### Maximum gap near the Fermi level and maximum atomic spin moment of silicon vacancies

The table below lists maximum gap near the Fermi level and maximum atomic spin moment for 7 silicon vacancies, calculated with LDA in VASP. All structures had been relaxed with PBE before these calculations.

```json
[
  {"crystal": "Si3Ge3N8", "crystal structure": "R3", "defect": "Si vacancy, cell of 27 atoms", "max. gap near the Fermi level (eV)": 1.99, "max. spin moment of an atom (μB)": 0.474},
  {"crystal": "MnSiO4", "crystal structure": "Cmmm", "defect": "Si vacancy, cell of 35 atoms", "max. gap near the Fermi level (eV)": 0.26, "max. spin moment of an atom (μB)": 2.255},
  {"crystal": "Ge2SiN4", "crystal structure": "R3m", "defect": "Si vacancy (4-fold site), cell of 27 atoms", "max. gap near the Fermi level (eV)": 2.06, "max. spin moment of an atom (μB)": 0.102},
  {"crystal": "Si5GeN8", "crystal structure": "R-3m", "defect": "Si vacancy (6-fold site), cell of 27 atoms", "max. gap near the Fermi level (eV)": 1.59, "max. spin moment of an atom (μB)": 0.002},
  {"crystal": "Si3N4", "crystal structure": "I-43d", "defect": "Si vacancy, cell of 27 atoms", "max. gap near the Fermi level (eV)": 3.34, "max. spin moment of an atom (μB)": 0.427},
  {"crystal": "HfSiC2", "crystal structure": "R3m", "defect": "Si vacancy, cell of 27 atoms", "max. gap near the Fermi level (eV)": 0.91, "max. spin moment of an atom (μB)": 0.000},
  {"crystal": "Si2GeN4", "crystal structure": "Pm", "defect": "Si vacancy (site 4 of 4), cell of 27 atoms", "max. gap near the Fermi level (eV)": 2.57, "max. spin moment of an atom (μB)": 0.316}
]
```

Across these crystals, maximum gap near the Fermi level and maximum atomic spin moment vary without a clear connection. Values of maximum atomic spin moment range from 0.000 μB for the Si vacancy in HfSiC2 to 2.255 μB for the Si vacancy in MnSiO4. The 4 crystals that contain germanium have a mean maximum atomic spin moment of 0.224 μB. The others average 0.894 μB.